Table of mean nearest-neighbour distance and Debye temperature for crystals that contain aluminium

The table lists the mean nearest-neighbour distance and Debye temperature of 9 crystals that contain aluminium. I calculated all values with PET-OMat-S in UPET.

| crystal | structure | mean nearest-neighbour distance (Å) | elastic Debye temperature (K) |
|---|---|---|---|
| ScAl5N6 | R3 | 1.916 | 811 |
| Al5Co4Au | Cm | 2.429 | 405 |
| Al4SbAs2P | Pm | 2.467 | 365 |
| Al2Ga3SbAs3P | Cm | 2.468 | 334 |
| ScAlAs2 | R3m | 2.526 | 235 |
| Al2GaInSbAs3 | Pm | 2.556 | 288 |
| AlIn4AuAs5P | Cm | 2.557 | 207 |
| AlCu6Bi | Pmm2 | 2.562 | 246 |
| Ti3Al2W3 | R32 | 2.586 | 345 |

- The Debye temperature and the mean nearest-neighbour distance tend to move in opposite directions in this set.
- An exception to this is Ti3Al2W3. Its Debye temperature (345 K) is higher than that of ScAlAs2 (235 K), yet its mean nearest-neighbour distance (2.586 Å) is larger than the 2.526 Å of ScAlAs2.
- The largest mean nearest-neighbour distance in the table belongs to Ti3Al2W3 (2.586 Å), the smallest to ScAl5N6 (1.916 Å).

The calculations here do not establish that each crystal can be made. A few of them exist only on paper.